The minimum optical phonon frequency and density of the 15 crystals that contain copper in the following table are calculated values, obtained with SevenNet-l3i5 as implemented in SevenNet 0.13.0. The mean atomic mass is fixed by the formula of each crystal and is therefore not a calculated quantity.

```
crystal       structure  min. optical phonon at Γ (cm⁻¹)  mean atomic mass (u)  density (g/cm³)
Mg4Cu3O7           R-3m                           −207.1                  28.6            4.952
VAlCu4O8           P2/m                           −175.2                  32.9            5.223
BaCuSnS4           I4mm                            −57.5                  64.0            4.454
CdCu2SnTe4         Ama2                             30.8                 108.6            5.823
Ni2CuAgSn4         P2/m                             37.2                  95.5            8.152
Na2LiCuSe2        P-6m2                             48.9                  45.7            3.747
InCu7O4            P2/m                             49.0                  52.0            6.270
Co2NiCuSn4         C2/m                             63.6                  89.4            8.367
BaMnCu2          P4/mmm                             82.0                  79.8            6.705
BaCu3Ru4O12        Im-3                            100.3                  46.2            7.088
TiGaCu6          P4/mmm                            107.1                  62.4            8.073
FeCu3            P4/mmm                            107.4                  61.6            8.559
Cu3Pt        Cu3Au type                            123.7                  96.4           12.404
Co3Ni3Cu2          P4mm                            139.5                  60.0            8.998
LiBeCuIr          F-43m                            151.0                  67.9           10.247
```

The minimum optical phonon frequency is highest for LiBeCuIr, at 151.0 cm⁻¹, and lowest for Mg4Cu3O7, at −207.1 cm⁻¹. The density and the minimum optical phonon frequency tend to rise together: where the density is higher, the minimum optical phonon frequency is mostly higher too. VAlCu4O8 and Na2LiCuSe2 go against this: VAlCu4O8 has the higher density of the two (5.223 g/cm³ against 3.747 g/cm³), yet its minimum optical phonon frequency is lower (−175.2 cm⁻¹ against 48.9 cm⁻¹). Taken separately, the 4 crystals that contain oxygen average −58.2 cm⁻¹ in minimum optical phonon frequency, and the rest average 75.8 cm⁻¹. In the phonon table, negative frequencies stand for imaginary modes, and their presence means that the structure is not stable in the form given here.